**Calculated density, minimum optical phonon frequency, volume per atom and maximum zone-centre phonon frequency without LO shift of crystals that contain vanadium**

For 6 crystals that contain vanadium we give the density, minimum optical phonon frequency, volume per atom and maximum zone-centre phonon frequency without LO shift. All values were computed with HISS using the unnamed plane-wave code.

| crystal | structure | density (g/cm³) | min. optical phonon at Γ (cm⁻¹) | volume per atom (Å³) | max. phonon at Γ, no LO shift (cm⁻¹) |
|---|---|---|---|---|---|
| V2W | I4/mmm | 11.46 | 192 | 13.80 | 277 |
| V6SnPb | Pm-3 | 8.82 | 81 | 14.86 | 290 |
| Nb2V | I4/mmm | 8.03 | 133 | 16.32 | 216 |
| V6SnSb | Pm-3 | 7.84 | 102 | 14.46 | 287 |
| V6GeSn | Pm-3 | 7.46 | 124 | 13.82 | 324 |
| Ti2VC3 | Immm | 5.39 | 233 | 9.38 | 744 |

There is a general tendency for the maximum zone-centre phonon frequency without LO shift to decrease as the density increases. V2W and Nb2V go against this: V2W has the higher density (11.46 g/cm³ against 8.03 g/cm³), yet its maximum zone-centre phonon frequency without LO shift is higher (277 cm⁻¹ against 216 cm⁻¹). The maximum zone-centre phonon frequency without LO shift ranges from 216 cm⁻¹ for Nb2V to 744 cm⁻¹ for Ti2VC3.